All values in the table below are results of calculations with LDA in GPAW. They give the mean nearest-neighbour distance and band gap of 7 films with (110) faces that contain selenium.

```
crystal          crystal structure    film  mean nearest-neighbour distance (Å)  band gap (eV)
GaCuSe2(110)                 I-42d   3.9 Å                                2.324           1.85
CdSe(110)                rock salt   9.9 Å                                2.697           0.00
SnPb2TeSe2(110)             I4/mmm   9.2 Å                                2.946           0.20
BeSe(110)              zinc blende   7.2 Å                                2.153           2.42
K2Se3(110)                  Cmc2_1  12.0 Å                                2.709           0.87
PbSe(110)                rock salt  14.9 Å                                2.922           0.00
ZnSe(110)              zinc blende   5.9 Å                                2.363           1.80
```

Crystals with a larger band gap tend to have a smaller mean nearest-neighbour distance. A counterexample is provided by SnPb2TeSe2(110) and CdSe(110). The band gap is 0.20 eV for SnPb2TeSe2(110) and 0.00 eV for CdSe(110), so that of SnPb2TeSe2(110) is larger. The mean nearest-neighbour distance is 2.946 Å for SnPb2TeSe2(110) and 2.697 Å for CdSe(110), so that of SnPb2TeSe2(110) is larger.